Crystals that contain scandium: density and mean nearest-neighbour distance

The table lists the density and mean nearest-neighbour distance of 12 crystals that contain scandium, calculated with CHGNet 0.3.0 in the chgnet package. The formula alone fixes the mean atomic mass, so it is not a calculated result.

```
crystal,structure,density (g/cm³),mean atomic mass (u),mean nearest-neighbour distance (Å)
Sc2Al,P6_3/mmc,3.046,39.0,2.9070
ScPb2SbO6,P4/mmm,8.145,67.7,2.1829
KScSn2O6,P4/mmm,5.241,41.7,2.1748
Sc4AlInN6,C2/m,5.021,33.8,2.1707
ScBiO3,Pnma,7.477,60.4,2.1652
Sc2Al3In2N7,R3m,5.565,35.6,2.1593
ScBiO3,P4mm,6.747,60.4,2.0787
Cs2KScV2O8,P3m1,3.814,41.4,2.0449
Sc3GaO6,R3,4.080,30.1,2.0219
CsK2ScV2O8,P-3m1,3.397,34.7,2.0136
ScAlGa2O6,R3,5.053,30.7,1.9352
ScBN2,Cm,3.565,20.9,1.7119
```

Sc2Al has the largest mean nearest-neighbour distance in the table, 2.9070 Å, and ScBN2 the smallest, 1.7119 Å. In most pairs of crystals, the one with the larger mean nearest-neighbour distance also has the higher mean atomic mass. Sc4AlInN6 and Cs2KScV2O8 go against this tendency: Sc4AlInN6 has the larger mean nearest-neighbour distance (2.1707 Å against 2.0449 Å), yet its mean atomic mass is lower (33.8 u against 41.4 u). A further counterexample comes from Sc2Al and ScBiO3 (Pnma). The mean nearest-neighbour distance of Sc2Al (2.9070 Å) exceeds that of ScBiO3 (Pnma) (2.1652 Å), yet Sc2Al has a mean atomic mass of 39.0 u, which is lower than the 60.4 u of ScBiO3 (Pnma). Compare ScPb2SbO6 and Sc2Al3In2N7: similar mean nearest-neighbour distances (2.1829 Å, 2.1593 Å), clearly different mean atomic masses (67.7 u, 35.6 u).